**Crystals of four elements: formation energy and volume per atom**

Using VASP, the formation energy and volume per atom were calculated at the PBE level for 7 crystals of four elements, and the values are summarised in the following table.

| crystal | formation energy (eV/atom) | volume per atom (Å³) |
|---|---|---|
| La2YTi3O9 (P-3m1) | −3.127 | 12.2 |
| TaNb2CN2 (P3m1) | −0.885 | 11.1 |
| Al4AsP2N (R3m) | −0.515 | 18.8 |
| YV2Fe4Si6 (Cmcm) | −0.472 | 13.4 |
| Li2AlAuN2 (Pmn2_1) | −0.415 | 12.1 |
| Pt2Te2SeS (Pm) | −0.345 | 22.7 |
| GeSb2Te2S2 (Imm2) | −0.066 | 31.4 |

At −0.066 eV/atom, the formation energy of GeSb2Te2S2 is the highest in the set. The lowest value, −3.127 eV/atom, belongs to La2YTi3O9. A larger volume per atom is, on the whole, accompanied by a higher formation energy. The comparison of Al4AsP2N with Li2AlAuN2 runs counter to this trend. Although Al4AsP2N has the larger volume per atom of the two (18.8 Å³ against 12.1 Å³), its formation energy is lower (−0.515 eV/atom against −0.415 eV/atom). The volume per atom of La2YTi3O9 (12.2 Å³) is close to that of Li2AlAuN2 (12.1 Å³), whereas their formation energies differ appreciably (−3.127 eV/atom and −0.415 eV/atom).

Calculations with PBE typically overestimate volumes by a small amount and therefore underestimate densities slightly.